Crystals of 5 elements: calculated mean nearest-neighbour distance and density

This screening covered 10 crystals of 5 elements. Their mean nearest-neighbour distance and density were computed with PET-OMAD-S in UPET and are collected in the table. Unlike the other columns, the mean atomic mass comes from the formula alone, not from the calculations. It should be kept in mind that such calculations cannot tell us whether every one of these crystals can actually be made. Some are known only on paper.

```
crystal        structure  mean nearest-neighbour distance (Å)  mean atomic mass (u)  density (g/cm³)
SiGeSn2Se4S4          C2                               2.2702                 65.19              4.1
CsRbTiI3Br3           C2                               2.8621                 98.52              4.5
Al2In4Sb2AsP3         Cm                               2.5154                 77.05              4.8
AlGaIn4Sb2As4       P3m1                               2.5795                 91.60              5.4
Zn4Si2GeSnN8          P1                               1.8549                 38.82              5.7
Ge3Sn3Te2Se3S       Amm2                               2.7256                 91.52              6.0
BaSrZrSnO6         F-43m                               2.2276                 53.09              6.3
Hf2Ti3SiCN3         Imm2                               2.1406                 58.27              7.6
Zr2WMoSi4Ge4        Pmm2                               2.7196                 72.09              7.8
TiNbAl3IrRu4        Amm2                               2.5566                 81.82              9.8
```

- At the two ends of the mean nearest-neighbour distance range stand CsRbTiI3Br3, at the top with 2.8621 Å, and Zn4Si2GeSnN8, at the bottom with 1.8549 Å.
- Crystals with a higher mean atomic mass tend to have a larger mean nearest-neighbour distance as well, though not without exceptions.
- Compare TiNbAl3IrRu4 and Zr2WMoSi4Ge4. The mean atomic mass of TiNbAl3IrRu4 (81.82 u) is higher than that of Zr2WMoSi4Ge4 (72.09 u), but the mean nearest-neighbour distance of TiNbAl3IrRu4 (2.5566 Å) is smaller than that of Zr2WMoSi4Ge4 (2.7196 Å).